Table of volume per atom and band gap on the k-point mesh, calculated with PBE+U in VASP 6.6.1, covering 11 crystals of space group R-3. Zero stands for any gap under 0.1 eV. Caution: some of these crystals exist only on paper, and the calculations cannot tell which of them can be made.

| crystal | volume per atom (Å³) | gap on the k-point mesh (eV) |
|---|---|---|
| Cr4Cu3PbO12 | 10.3 | 0.1 |
| Mn7ZnO12 | 10.4 | 0.0 |
| SrV3Mn4O12 | 10.9 | 0.0 |
| LiTi2Cr6O13 | 11.3 | 0.0 |
| TiMnO3 | 11.5 | 2.6 |
| La2CoNiO6 | 11.7 | 0.9 |
| SrMn2Sb2O8 | 14.6 | 0.9 |
| Gd3YO6 | 15.9 | 4.0 |
| CoAgBiO4 | 16.4 | 0.0 |
| BaMn2Bi2O8 | 18.2 | 0.9 |
| PrGd2Cu2 | 25.5 | 0.0 |

Of all entries, PrGd2Cu2 shows the largest volume per atom (25.5 Å³) and Cr4Cu3PbO12 the smallest (10.3 Å³). In this table the band gap on the k-point mesh and the volume per atom show no clear relation.